The following table contains calculated values of the Debye temperature, density and shear modulus for 10 crystals that contain silver. The calculations were performed in VASP with PBEsol.

```json
[
  {"crystal": "AgW3", "structure": "Immm", "elastic Debye temperature (K)": 305, "density (g/cm³)": 17.2, "shear modulus (GPa)": 90.41},
  {"crystal": "InAg5", "structure": "P-62m", "elastic Debye temperature (K)": 206, "density (g/cm³)": 10.5, "shear modulus (GPa)": 26.19},
  {"crystal": "CoAg3", "structure": "Cu3Au type", "elastic Debye temperature (K)": 252, "density (g/cm³)": 10.4, "shear modulus (GPa)": 36.03},
  {"crystal": "Ni3AgC", "structure": "Pm-3m", "elastic Debye temperature (K)": 410, "density (g/cm³)": 9.1, "shear modulus (GPa)": 66.53},
  {"crystal": "NaAgAu2O2", "structure": "Cmme", "elastic Debye temperature (K)": 84, "density (g/cm³)": 8.6, "shear modulus (GPa)": 3.61},
  {"crystal": "TiAlAg", "structure": "P6_3/mmc", "elastic Debye temperature (K)": 406, "density (g/cm³)": 6.3, "shear modulus (GPa)": 59.85},
  {"crystal": "Mg4Ag4Sb3As", "structure": "P-43m", "elastic Debye temperature (K)": 204, "density (g/cm³)": 6.1, "shear modulus (GPa)": 17.64},
  {"crystal": "Li2AgCl3", "structure": "Immm", "elastic Debye temperature (K)": 268, "density (g/cm³)": 3.5, "shear modulus (GPa)": 15.57},
  {"crystal": "Mg4GaInAg2S8", "structure": "Amm2", "elastic Debye temperature (K)": 271, "density (g/cm³)": 3.5, "shear modulus (GPa)": 18.04},
  {"crystal": "K3Ag", "structure": "Cu3Au type", "elastic Debye temperature (K)": 125, "density (g/cm³)": 2.1, "shear modulus (GPa)": 3.78}
]
```

As a rule, though not without exceptions, the crystals with the higher density are also those with the higher shear modulus. One exception is NaAgAu2O2, compared with Mg4GaInAg2S8. Although the density of NaAgAu2O2 is higher (8.6 g/cm³ against 3.5 g/cm³), its shear modulus (3.61 GPa) is lower than that of Mg4GaInAg2S8 (18.04 GPa). The highest density in the table belongs to AgW3 (17.2 g/cm³). The lowest belongs to K3Ag (2.1 g/cm³).

It should be kept in mind that these calculations do not show whether every crystal listed can be made. Some are known only on paper.